**Films with (001) faces compared by mean nearest-neighbour distance and band gap**

We calculated the mean nearest-neighbour distance and band gap for 9 films with (001) faces, using r2SCAN+D4 in the unnamed code, and collected the results in the table that follows.

```
crystal,crystal structure,film,mean nearest-neighbour distance (Å),band gap (eV)
In(001),fcc,9.2 Å,3.307,0.000
LaSb(001),rock salt,16.4 Å,3.237,0.000
Al(001),fcc,8.0 Å,2.812,0.000
ZnSb2(001),Pa-3,13.1 Å,2.738,0.000
SrSi2(001),P4_332,4.9 Å,2.608,0.000
Sr3SiO(001),Pnma,3.5 Å,2.573,0.262
Sr2NF(001),Fd-3m,13.2 Å,2.554,1.193
Th2CeO6(001),Immm,11.7 Å,2.306,2.002
Al2Ga2SiO8(001),C2/m,14.9 Å,1.773,2.422
```

If you sort by mean nearest-neighbour distance, the band gaps tend to drop as you go, so a larger mean nearest-neighbour distance mostly goes with a smaller band gap.